# Mean nearest-neighbour distance and density of states near the Fermi level, calculated for sheets that contain sulfur

The table lists the mean nearest-neighbour distance and density of states near the Fermi level of 8 sheets that contain sulfur, calculated with PBE+D3(BJ) in the unnamed code.

| crystal | form | mean nearest-neighbour distance (Å) | DOS within 0.2 eV of the Fermi level (states/eV per atom) |
|---|---|---|---|
| Nb2TeS3 | 4 layers | 2.513 | 0.750 |
| TaS2 | turned 180°, S over Ta | 2.469 | 0.745 |
| NbWSe2S2 | 4 layers | 2.461 | 0.531 |
| NbSnSe2S2 | 2 layers | 2.527 | 0.396 |
| MnS2 | turned 180°, S over S | 2.320 | 0.326 |
| Ti4TeSe3S4 | 2 layers | 2.464 | 0.275 |
| TaVS5 | 2 layers | 2.236 | 0.261 |
| ZnSiCS | 3 layers | 1.954 | 0.225 |

- As a tendency, a higher density of states near the Fermi level goes with a larger mean nearest-neighbour distance.
- Compare TaS2 with NbSnSe2S2: the density of states near the Fermi level is 0.745 states/eV per atom against 0.396 states/eV per atom, so higher for TaS2, while the mean nearest-neighbour distance of TaS2 is smaller, 2.469 Å against 2.527 Å.
- The mean nearest-neighbour distance of NbSnSe2S2 is the largest in the table, at 2.527 Å, and that of ZnSiCS the smallest, at 1.954 Å.